Crystals of space group Fm-3m that contain oxygen and their density and mean nearest-neighbour distance

We calculated the density and mean nearest-neighbour distance of 9 crystals of space group Fm-3m that contain oxygen with PET-MAD-S 1.6, using UPET, and the results are collected in the table. The mean atomic mass in the table is taken from the formula rather than from the calculations.

| crystal | mean atomic mass (u) | density (g/cm³) | mean nearest-neighbour distance (Å) |
|---|---|---|---|
| TaAlGe2O6 | 44.92 | 6.593 | 2.050 |
| Ca2MgWO6 | 38.43 | 5.416 | 2.079 |
| Sr2TaAlO6 | 47.92 | 6.740 | 2.088 |
| Sr2MgWO6 | 47.94 | 6.435 | 2.103 |
| KTi2BiO6 | 43.98 | 6.223 | 2.104 |
| Ba2MgWO6 | 57.88 | 7.216 | 2.137 |
| Ba2TiSnO6 | 53.72 | 6.647 | 2.170 |
| Ba2HfTiO6 | 59.70 | 7.286 | 2.179 |
| NaLaHf2O6 | 61.49 | 7.481 | 2.213 |

As a rule, though not a strict one, the crystals with a larger mean nearest-neighbour distance are also those with a higher mean atomic mass. One exception is KTi2BiO6 compared with Sr2TaAlO6. Although the mean nearest-neighbour distance of KTi2BiO6 is larger, at 2.104 Å against 2.088 Å, its mean atomic mass of 43.98 u is lower than the 47.92 u of Sr2TaAlO6. With one element exchanged for its heavier group partner each time, the mean nearest-neighbour distance goes up throughout: Ca2MgWO6 2.079 Å, Sr2MgWO6 2.103 Å, Ba2MgWO6 2.137 Å. The mean nearest-neighbour distance spans from 2.050 Å for TaAlGe2O6 up to 2.213 Å for NaLaHf2O6.